The table lists change in volume per atom and distance to the site's neighbours for 8 point defects in crystals that contain antimony, calculated with r2SCAN in the unnamed plane-wave code.

<table>
<tr><th>crystal</th><th>crystal structure</th><th>defect</th><th>change in volume (%)</th><th>mean distance to neighbours (Å)</th></tr>
<tr><td>GaIn3Sb4</td><td>I-42m</td><td>B-doped, cell of 32 atoms</td><td>−2.7</td><td>2.36</td></tr>
<tr><td>LaPd2Sb2</td><td>P4/nmm</td><td>6.25% Ge</td><td>−0.9</td><td>2.50</td></tr>
<tr><td>SrZn2Sb2</td><td>P-3m1</td><td>Ge-doped, cell of 30 atoms</td><td>−1.6</td><td>2.52</td></tr>
<tr><td>Ga3Sb2As</td><td>Cmc2_1</td><td>8.33% Si</td><td>0.3</td><td>2.57</td></tr>
<tr><td>InSb</td><td>zinc blende</td><td>Pd-doped, cell of 32 atoms</td><td>−2.0</td><td>2.60</td></tr>
<tr><td>Ga2In2Sb3As</td><td>Cm</td><td>Ti-doped, cell of 32 atoms</td><td>0.6</td><td>2.71</td></tr>
<tr><td>Zn2Sn2Sb3As</td><td>C2</td><td>Bi-doped, cell of 32 atoms</td><td>0.6</td><td>2.82</td></tr>
<tr><td>ZnHgSn2Sb4</td><td>I-4</td><td>20% Tl</td><td>1.1</td><td>2.90</td></tr>
</table>

The distance to the site's neighbours ranges from 2.36 Å for B-doped GaIn3Sb4 to 2.90 Å for ZnHgSn2Sb4 with 20% Tl. As a rule, though not without exceptions, the distance to the site's neighbours is larger for crystals whose change in volume per atom is larger. The comparison of LaPd2Sb2 with 6.25% Ge with Pd-doped InSb runs against the tendency: the change in volume per atom of LaPd2Sb2 with 6.25% Ge is larger (−0.9 % against −2.0 %), whereas its distance to the site's neighbours is smaller (2.50 Å against 2.60 Å). The 3 crystals that contain zinc have a mean distance to the site's neighbours of 2.75 Å, compared with 2.55 Å for the others.